**Computed maximum atomic spin moment and density of states near the Fermi level, films with (10-10) faces that contain cobalt**

Entries: 10 films with (10-10) faces that contain cobalt. Columns: maximum atomic spin moment and density of states near the Fermi level, as calculated with PBEsol in the unnamed plane-wave code.

| crystal | crystal structure | film | max. spin moment of an atom (μB) | DOS within 0.2 eV of the Fermi level (states/eV per atom) |
|---|---|---|---|---|
| Fe2Co3Ge(10-10) | P-3m1 | 10.3 Å | 2.95 | 0.7 |
| Co3IrRu2(10-10) | P-3m1 | 6.8 Å | 1.77 | 1.4 |
| Co3Ni2Ir(10-10) | P-3m1 | 4.4 Å | 1.88 | 1.5 |
| Co2Rh(10-10) | P-3m1 | 6.7 Å | 1.89 | 1.3 |
| CdCoO2(10-10) | R-3m | 4.4 Å | 2.03 | 0.6 |
| Co(10-10) | hcp | 10.6 Å | 1.82 | 0.9 |
| FeCo8Ni3(10-10) | P-31m | 3.7 Å | 2.46 | 1.4 |
| TiCoGe(10-10) | P-62m | 15.8 Å | 0.88 | 0.9 |
| Al2Co3Cu3(10-10) | R-3m | 4.7 Å | 1.40 | 0.8 |
| MgCo2(10-10) | P6_3/mmc | 12.3 Å | 1.59 | 1.1 |

The maximum atomic spin moment spans 0.88 μB (TiCoGe(10-10)) to 2.95 μB (Fe2Co3Ge(10-10)). This table shows no consistent relation between the density of states near the Fermi level and the maximum atomic spin moment.